# A table of Debye temperature and estimated Vickers hardness for crystals that contain indium

Using the unnamed code at the r2SCAN+D3(BJ) level, the Debye temperature and estimated Vickers hardness were worked out for 12 crystals that contain indium, as the table shows.

```
crystal,structure,elastic Debye temperature (K),estimated Vickers hardness (GPa)
InSb,zinc blende,204.40,3.45
In6Sb2As3P,P31m,228.24,3.78
GaInSb2,P-4m2,230.18,4.11
InAs,zinc blende,248.71,4.39
In2AsP,R3m,273.57,4.77
In4AsP3,Cm,287.99,4.98
InP,zinc blende,303.60,5.19
Al3In3SbAs3P2,P31m,313.61,5.30
Al3Ga2InAs6,P31m,347.80,6.34
Al3Ga2InP6,P31m,453.65,7.41
AlGaInN3,Cc,590.34,14.62
Al3Ga2InN6,P31m,678.72,16.34
```

Sorting the crystals by Debye temperature gave exactly the same order as sorting them by estimated Vickers hardness, without exception. Averaged over the 5 crystals that contain aluminium, the Debye temperature came to 476.82 K. For the others it was 253.81 K. Along the series InP 303.60 K, InAs 248.71 K, InSb 204.40 K, in which one element moved down a group of the periodic table, the Debye temperature fell at every step.